The following table holds the bulk modulus, mean nearest-neighbour distance and shear modulus of 14 crystals that contain iron. All values come from calculations with EAM in LAMMPS 22 Jul 2025.

```
crystal        structure  bulk modulus (GPa)  mean nearest-neighbour distance (Å)  shear modulus (GPa)
Fe3Pd4Pt          P4/mmm                 186                                2.661                   61
Fe5Co6NiPt2         P4mm                 207                                2.443                   71
FePd6Pt           P4/mmm                 201                                2.711                   60
Fe2Co6Ni6PdPt      I-42m                 175                                2.505                   61
Fe2Co3Ni2Pt7        P4mm                 222                                2.604                   60
FeCoNiCu            Pmm2                 140                                2.501                   55
Fe4Pd3              R-3m                 152                                2.590                   50
Fe3Co3NiPd2         P31m                 154                                2.528                   48
FeCoPd              Pmm2                 170                                2.554                   50
FeNi2Pt             R-3m                 162                                2.514                   52
Fe9NiPdPt           Amm2                 137                                2.542                   38
Fe2Co3Pd3           P4mm                 181                                2.526                   54
Fe3Pd3Pt2          P-4m2                 215                                2.632                   59
Fe3Co2Ni2             Cm                 156                                2.448                   50
```

The table shows a tendency for the bulk modulus to increase with the shear modulus. FeCoNiCu departs from this tendency. Its shear modulus is higher than that of FeCoPd (55 GPa against 50 GPa), but its bulk modulus is lower (140 GPa against 170 GPa).